# Worked example: the change in volume per atom and distance to the site's neighbours of point defects in crystals that contain lithium

We begin with a table of 15 point defects in crystals that contain lithium. It shows the change in volume per atom and distance to the site's neighbours of each crystal, calculated in GPAW 26.7.0 with PBE.

```
crystal     crystal structure                                                            defect  change in volume (%)  mean distance to neighbours (Å)
Na2LiAlH6               Fm-3m                                        Zn-doped, cell of 40 atoms                   2.6                           1.9097
LiC                      Immm                 12.5% Mg, −1.5% biaxial strain in the (100) plane                  -1.8                           2.1691
LiCu2P2                I4/mmm                                                             10% S                   1.2                           2.4184
LiP5                   Pna2_1                                        Ge-doped, cell of 24 atoms                   1.1                           2.4278
NaLiMn2S4                Pmm2                                                          6.25% As                   0.8                           2.4459
K8LiAlP4                 C2/m                                                            25% Ge                   4.5                           2.5514
LiBr                   I4/mmm  S-doped, +2% biaxial strain in the (001) plane, cell of 32 atoms                   0.1                           2.6662
BaNaLi4Si2               Pmm2                                                            25% Ga                  -2.5                           2.7119
LiGa2Ru               Heusler                                        Zn-doped, cell of 32 atoms                   0.6                           2.7373
LiPd3              Cu3Au type                                        As-doped, cell of 32 atoms                   0.7                           2.7628
Li2Mg3As2S             P4/mmm                                        Si-doped, cell of 32 atoms                   0.2                           2.7649
Li5CuCl6                 P3m1                                        Cd-doped, cell of 36 atoms                   3.2                           2.8111
LiAl                    Fd-3m                                        In-doped, cell of 32 atoms                   2.9                           2.8418
Li2AgSn                 F-43m                                        Mg-doped, cell of 32 atoms                   1.2                           2.9429
BaLiBi                  P-62m                                                          11.1% Cd                   0.6                           3.6396
```

Knowing the distance to the site's neighbours of a crystal in this table does not allow a reliable guess at its change in volume per atom. Among these crystals, the change in volume per atom is largest for K8LiAlP4 with 25% Ge and smallest for BaNaLi4Si2 with 25% Ga, with values of 4.5 % and -2.5 % respectively.